Listed below are the band gap, electron affinity and layer spacing of 7 sheets that contain molybdenum, as calculated using r2SCAN+D3(BJ) and the unnamed code.

```
crystal,form,band gap (eV),electron affinity (eV),layer spacing (Å)
Mo5Te2Se8,2 layers,1.3,3.9,6.68
WMoTe2S2,2 layers,1.0,4.1,6.91
WMoSe2S2,5 layers,1.0,4.2,6.39
MoS2,2 layers,1.3,4.4,6.19
CdMoTeO6,2 layers,3.5,4.8,9.05
WMoO4,5 layers,0.9,5.5,4.99
VMoO5,2 layers,0.7,5.8,4.35
```

- There is a tendency for the layer spacing to increase along with the band gap: crystals with a larger band gap mostly have a larger layer spacing.
- An exception is MoS2: its band gap (1.3 eV) is larger than that of WMoTe2S2 (1.0 eV), yet its layer spacing (6.19 Å) is smaller than that of WMoTe2S2 (6.91 Å).
- Among the crystals considered, CdMoTeO6 has the largest band gap (3.5 eV) and VMoO5 the smallest (0.7 eV).
- The 3 crystals that contain tellurium have a mean band gap of 1.9 eV, compared with 1.0 eV for the remainder.